Crystals of space group Fm-3m that contain molybdenum: calculated mean nearest-neighbour distance and transverse speed of sound

For this part of the work we calculated the mean nearest-neighbour distance and transverse speed of sound of 8 crystals of space group Fm-3m that contain molybdenum, using EAM as implemented in LAMMPS, and the results are collected in the table below.

| crystal | mean nearest-neighbour distance (Å) | transverse speed of sound (km/s) |
|---|---|---|
| Ta3Mo | 2.8209 | 2.2 |
| W3Mo | 2.7434 | 3.0 |
| Ti3Mo | 2.8153 | 3.0 |
| AgMo3 | 2.7696 | 3.0 |
| TaMo3 | 2.7548 | 3.0 |
| NiMo3 | 2.6832 | 3.2 |
| WMo3 | 2.7355 | 3.3 |
| FeMo3 | 2.6708 | 3.3 |

Among these crystals, Ta3Mo has the largest mean nearest-neighbour distance, at 2.8209 Å, while FeMo3 has the smallest, at 2.6708 Å. In most cases, the crystals whose transverse speed of sound is higher are those whose mean nearest-neighbour distance is smaller. This tendency does not hold everywhere. WMo3 has a higher transverse speed of sound than NiMo3 (3.3 km/s against 3.2 km/s), yet its mean nearest-neighbour distance of 2.7355 Å is larger than the 2.6832 Å of NiMo3.